## Elastic constant C44, basal-plane Drude plasma energy and c-axis product of resistivity and mean free path for crystals that contain copper

We calculated the elastic constant C44, basal-plane Drude plasma energy and c-axis product of resistivity and mean free path of 8 crystals that contain copper at the PBEsol level with VASP 6.6.1. The values are listed in the table below.

```
crystal   structure  C44 (GPa)  basal-plane Drude plasma energy (eV)  c-axis product of resistivity and mean free path (×10⁻¹⁶ Ω m²)
Ti3Cu2Mo     P4/mmm       50.9                                  4.35                                                           13.36
InCuPt2      P4/mmm       83.4                                  4.49                                                           11.54
NiCu2Ag      P4/mmm       87.6                                  5.81                                                            8.29
CuIr          P-3m1       73.3                                  6.41                                                            7.83
InCuAg2      I4/mmm       45.5                                  8.60                                                            8.78
AlCu      NiAs type       50.9                                  6.23                                                           11.46
FeCu         P4/mmm      109.3                                  6.79                                                            7.42
NaCu2        P6/mmm       23.8                                  7.11                                                           20.50
```

As a rule, though not in every case, the elastic constant C44 is lower for crystals whose c-axis product of resistivity and mean free path is larger. A comparison of InCuPt2 and InCuAg2 runs against this tendency. InCuPt2 has the larger c-axis product of resistivity and mean free path of the two (11.54 ×10⁻¹⁶ Ω m² against 8.78 ×10⁻¹⁶ Ω m²), while its elastic constant C44 (83.4 GPa) is higher than that of InCuAg2 (45.5 GPa).